The table below lists the band gap, effective hole mass and effective electron mass of 9 crystals of three elements, all calculated with r2SCAN in the unnamed plane-wave code. Before these calculations, the crystal structures were relaxed with a different method, r2SCAN+rVV10.

| crystal | band gap (eV) | hole mass (mₑ) | electron mass (mₑ) |
|---|---|---|---|
| MgGe5O6 (Pmm2) | 0.8 | 0.9 | 0.454 |
| W3MoS8 (P-6m2) | 1.0 | 0.7 | 0.658 |
| W3MoO8 (P-6m2) | 0.4 | 0.5 | 0.631 |
| GeBi2Se4 (R3m) | 0.3 | 0.4 | 0.274 |
| B6P5N (P-62m) | 0.6 | 0.2 | 0.212 |
| ScInTe3 (Cmc2_1) | 0.8 | 0.4 | 0.481 |
| PtSnS4 (C2/m) | 1.0 | 0.5 | 0.451 |
| SiPS3 (Pc) | 1.9 | 1.7 | 0.704 |
| Ga2BrN (P-6m2) | 0.7 | 1.3 | 0.859 |

Of the crystals in the table, SiPS3 has the largest effective hole mass, at 1.7 mₑ, and B6P5N has the smallest, at 0.2 mₑ. The effective electron mass and the effective hole mass tend to rise together in this table, although not without exception. Compare W3MoO8 with MgGe5O6. Although W3MoO8 has the larger effective electron mass of the two (0.631 mₑ and 0.454 mₑ), its effective hole mass of 0.5 mₑ is smaller than the 0.9 mₑ of MgGe5O6.